## Elastic constant C13, density and volume per atom of crystals of four elements

This table gives 9 crystals of four elements and their elastic constant C13, density and volume per atom. All values come from PBE calculations run in VASP.

| crystal | structure | C13 (GPa) | density (g/cm³) | volume per atom (Å³) |
|---|---|---|---|---|
| MgTiB2O6 | R-3 | 70.1 | 3.4 | 9.381 |
| MgTi2GeO6 | R3 | 91.3 | 4.3 | 11.267 |
| HfPtRuSi2 | I-4m2 | 132.7 | 11.3 | 15.629 |
| BeCdSeS | P3m1 | 37.6 | 4.5 | 21.423 |
| AlSnAsSe | P4/mmm | 21.1 | 5.4 | 23.028 |
| ZnCdHgS3 | P3m1 | 38.3 | 5.4 | 24.343 |
| YPbPSe | P4/mmm | 18.2 | 6.5 | 26.104 |
| Ge2SnTeSe2 | P3m1 | 21.4 | 5.7 | 26.862 |
| Cd2SnSeS2 | P3m1 | 12.1 | 4.7 | 28.503 |

The lowest elastic constant C13 is found for Cd2SnSeS2, with 12.1 GPa. The highest is found for HfPtRuSi2, with 132.7 GPa. Most crystals with a larger volume per atom show a lower elastic constant C13. The tendency does not hold for HfPtRuSi2 and MgTiB2O6. The volume per atom of HfPtRuSi2 is larger: 15.629 Å³ against 9.381 Å³. But its elastic constant C13 is higher: 132.7 GPa against 70.1 GPa.

The volumes from PBE tend to be slightly larger than measured ones, and the densities slightly lower. Calculations of this kind do not show whether all of these crystals can be made. Some of them exist only on paper.